Computed maximum atomic spin moment and band gap for a set of crystals that contain oxygen

The maximum atomic spin moment and band gap in this table belong to 17 crystals that contain oxygen and result from calculations with r2SCAN in GPAW. Before these calculations, another method, PBEsol, relaxed the structures. The mean atomic mass is not a result of the calculations. It follows directly from the formula.

| crystal | structure | mean atomic mass (u) | max. spin moment of an atom (μB) | band gap (eV) |
|---|---|---|---|---|
| SrFeO2 | P4/mmm | 44 | 3.228 | 0.000 |
| SrMnO3 | cubic perovskite | 38 | 2.707 | 0.000 |
| MgCd2Cu2HgO6 | Cm | 56 | 0.642 | 0.000 |
| BiFeO3 | R3c | 63 | 3.994 | 0.000 |
| FeRuO3 | R3c | 41 | 3.789 | 0.000 |
| CoO | rock salt | 37 | 2.636 | 0.000 |
| LaFeO3 | cubic perovskite | 49 | 3.344 | 0.000 |
| V2O3 | R-3c | 30 | 1.209 | 0.000 |
| Ce2O3 | P-3m1 | 66 | 0.823 | 0.000 |
| SrFeO3 | cubic perovskite | 38 | 3.281 | 0.000 |
| NbCrO4 | I-4m2 | 35 | 2.709 | 0.225 |
| NiO | rock salt | 37 | 1.700 | 0.592 |
| NbFeO4 | Cmmm | 35 | 4.098 | 0.641 |
| BaMnO3 | P6_3mc | 48 | 2.780 | 1.136 |
| BaTiFe2O6 | R3 | 39 | 3.914 | 1.555 |
| NaLiMn2O4 | Pmm2 | 25 | 3.564 | 1.637 |
| Na3Cr3GeO8 | P2/m | 28 | 2.700 | 2.772 |

Of all entries, NbFeO4 shows the largest maximum atomic spin moment (4.098 μB) and MgCd2Cu2HgO6 the smallest (0.642 μB). The maximum atomic spin moment and the band gap show no clear relation in this table. The maximum atomic spin moment is 2.707 μB for SrMnO3 and 2.700 μB for Na3Cr3GeO8, almost equal. The band gap, however, is 0.000 eV for SrMnO3 and 2.772 eV for Na3Cr3GeO8.